## Crystals that contain selenium and their formation energy and volume per atom

Each row of the table is one of 8 crystals that contain selenium. The columns give the formation energy and volume per atom. These are results of PBE calculations in SIESTA.

```
crystal          formation energy (eV/atom)  volume per atom (Å³)
Nb2Mo2SeS5 (Pm)                     -0.9413                17.815
ZnSe2 (Pa-3)                        -0.3624                21.957
Pt2Te2SeS (Pm)                      -0.3145                22.872
Si2SnSe6 (C2)                       -0.3090                28.613
Ge3TeSeS (Cm)                       -0.1998                25.535
Ag3AsSe3 (R3c)                      -0.0729                24.701
TaSbSe5 (I4mm)                       0.0192                47.420
GePbSe4 (Cmmm)                       0.0692                29.429
```

The volume per atom ranges from 17.815 Å³ for Nb2Mo2SeS5 to 47.420 Å³ for TaSbSe5. Crystals with a higher formation energy mostly have a larger volume per atom as well. Not every pair follows the trend. For Ag3AsSe3, the formation energy is -0.0729 eV/atom and the volume per atom is 24.701 Å³. For Si2SnSe6, they are -0.3090 eV/atom and 28.613 Å³. So Ag3AsSe3 has the higher formation energy but the smaller volume per atom. The mean volume per atom is 22.074 Å³ for the 3 crystals that contain sulfur. It is 30.424 Å³ for the others.

Measured volumes are usually slightly smaller than those from PBE. This makes the calculated densities slightly too low.